Below, 7 crystals that contain cobalt are compared by their Young's modulus, density and Poisson's ratio, each calculated with SevenNet-0 as implemented in SevenNet.

| crystal | structure | Young's modulus (GPa) | density (g/cm³) | Poisson's ratio |
|---|---|---|---|---|
| CoPt | P4/mmm | 187.23 | 15.529 | 0.353 |
| Co3Rh | Cu3Au type | 171.23 | 10.011 | 0.341 |
| TiNbCo4 | F-43m | 150.08 | 8.319 | 0.372 |
| MnCo6Pt | P4/mmm | 145.93 | 10.794 | 0.353 |
| TiTaCo3Ru3 | P-4m2 | 107.80 | 11.025 | 0.417 |
| Co2Ni2RuSi10 | I4mm | 48.72 | 5.052 | 0.447 |
| Co4NiSi10 | R-3m | 42.15 | 4.918 | 0.454 |

Broadly, crystals with a higher density also tend to have a higher Young's modulus. TiTaCo3Ru3 does not fit this tendency: its density is higher than that of Co3Rh (11.025 g/cm³ against 10.011 g/cm³), yet its Young's modulus is lower (107.80 GPa against 171.23 GPa). The highest density in the table belongs to CoPt (15.529 g/cm³), and the lowest to Co4NiSi10 (4.918 g/cm³).